### Calculated outward shift of the neighbours and maximum shift of a host atom of point defects in crystals that contain platinum

Values of outward shift of the neighbours and maximum shift of a host atom were computed with PET-MAD-S 1.6 in UPET 0.3.1 for 9 point defects in crystals that contain platinum. They are listed below.

| crystal | crystal structure | defect | mean outward shift of neighbours (Å) | max. shift of a host atom (Å) |
|---|---|---|---|---|
| Pt2Si3 | P6_3/mmc | Si vacancy (6-fold site), cell of 29 atoms | 0.068 | 0.08 |
| CuPt2W | P4/mmm | Cu-on-Pt antisite, cell of 32 atoms | -0.030 | 0.06 |
| Pd2Pt | P-3m1 | Pd vacancy (next to 6 Pd and 6 Pt), cell of 23 atoms | -0.029 | 0.06 |
| NaPt3B | P6/mmm | B vacancy, cell of 29 atoms | -0.049 | 0.13 |
| PtMoO4 | Cmmm | Mo vacancy, cell of 23 atoms | 0.131 | 0.22 |
| Pt2SnSe3S3 | – | Se vacancy (site 3 of 3), sheet, cell of 26 atoms | 0.086 | 0.25 |
| SrPtSb | P-6m2 | Sb-on-Pt antisite, +0.75% biaxial strain in the (0001) plane, cell of 24 atoms | 0.094 | 0.60 |
| ZnPt5P | P4/mmm | Zn-on-P antisite, cell of 28 atoms | 0.061 | 0.06 |
| BaPtAs | P2_13 | Pt vacancy, cell of 23 atoms | 0.007 | 0.18 |

A larger outward shift of the neighbours usually goes together with a larger maximum shift of a host atom in this table. The trend is broken by the Zn-on-P antisite in ZnPt5P and the B vacancy in NaPt3B. With 0.061 Å, the Zn-on-P antisite in ZnPt5P has a larger outward shift of the neighbours than the B vacancy in NaPt3B with -0.049 Å, but the maximum shift of a host atom of the Zn-on-P antisite in ZnPt5P (0.06 Å) is smaller than that of the B vacancy in NaPt3B (0.13 Å).